**Crystals that contain rhodium: density of states near the Fermi level and volume per atom**

For 12 crystals that contain rhodium, the table gives density of states near the Fermi level and volume per atom as calculated with PBE in VASP.

```
crystal,structure,DOS within 0.2 eV of the Fermi level (states/eV per atom),volume per atom (Å³)
Pt2RhTe6,C2/m,0.249,25.5
Al3Co2Rh,P-3m1,0.399,12.3
NbCuRhRu,P4mm,0.447,14.5
Al4Rh,R-3m,0.467,15.7
LuRh3B,Pm-3m,0.696,14.5
AlRh,WC type,0.711,14.3
Al5RhWMo,P4/mmm,0.738,15.1
Rh6WMo,P-6m2,0.819,14.3
RhIr2,CdI2 type,1.054,14.3
SrRh2,cubic Laves,1.185,19.4
Au3Pd2Pt2Rh,P2/m,1.244,16.2
BaRh2,cubic Laves,1.322,20.6
```

Here the density of states near the Fermi level says little about the volume per atom.